### C-axis product of resistivity and mean free path and density in crystals that contain osmium, computed values

For 11 crystals that contain osmium, c-axis product of resistivity and mean free path and density were computed using PBEsol in VASP 6.6.1, and the results are collected below. No calculation lies behind the mean atomic mass. It is fixed by the composition in the formula.

```
crystal	structure	mean atomic mass (u)	c-axis product of resistivity and mean free path (×10⁻¹⁶ Ω m²)	density (g/cm³)
CoOs5	R32	168.3	5.0	20.95
NiPt2Os	P4/mmm	159.8	5.4	19.42
RuOs	WC type	145.6	4.1	17.76
RuOs	P-6m2	145.6	4.5	17.75
RuOs	P-3m1	145.6	4.3	17.75
CoOs	WC type	124.6	6.0	16.97
CoOs	P-3m1	124.6	5.4	16.70
CoOs	P-6m2	124.6	7.9	16.60
Co5Os	R32	80.8	5.7	12.48
OsO2	rutile	74.1	15.9	11.56
YOs2Si2	I4/mmm	105.1	8.8	10.62
```

The c-axis product of resistivity and mean free path ranges from 4.1 ×10⁻¹⁶ Ω m² for RuOs (WC type) to 15.9 ×10⁻¹⁶ Ω m² for OsO2. The c-axis product of resistivity and mean free path mostly runs against the density here, with some exceptions. NiPt2Os and RuOs (P-6m2) go against this: NiPt2Os has the higher density (19.42 g/cm³ against 17.75 g/cm³), yet its c-axis product of resistivity and mean free path is larger, 5.4 ×10⁻¹⁶ Ω m² against 4.5 ×10⁻¹⁶ Ω m².